**Calculated lattice thermal conductivity at 300 K, band gap, lattice parameter c and density of crystals of space group Pmn2_1**

The following table contains the lattice thermal conductivity at 300 K, band gap, lattice parameter c and density of 8 crystals of space group Pmn2_1. None of the values are measured. They were obtained from calculations with PBEsol in VASP. As a rule, PBEsol gives band gaps that are smaller than those found by measurement.

| crystal | lattice thermal conductivity at 300 K (W/(m K)) | band gap (eV) | c (Å) | density (g/cm³) |
|---|---|---|---|---|
| Ga2SbAs | 17.29 | 0.00 | 5.87 | 5.47 |
| ZnHgSe2 | 1.69 | 0.00 | 5.90 | 6.91 |
| B2PN | 77.60 | 0.18 | 4.72 | 3.23 |
| InAlSb2 | 9.16 | 0.44 | 7.35 | 5.03 |
| ZnCdSe2 | 5.07 | 0.73 | 6.75 | 5.54 |
| ZnCdTe2 | 4.73 | 0.83 | 7.26 | 5.81 |
| InAlN2 | 61.56 | 1.05 | 5.29 | 5.54 |
| ZnBeSe2 | 17.78 | 2.31 | 5.38 | 4.95 |

In this set, B2PN stands at the top in lattice thermal conductivity at 300 K, with 77.60 W/(m K), and ZnHgSe2 at the bottom, with 1.69 W/(m K). Crystals with a higher density tend to have a lower lattice thermal conductivity at 300 K, although the relation is not strict. The comparison of InAlN2 with InAlSb2 runs against this pattern. Although InAlN2 has a higher density (5.54 g/cm³ versus 5.03 g/cm³), its lattice thermal conductivity at 300 K of 61.56 W/(m K) is higher than that of InAlSb2 (9.16 W/(m K)).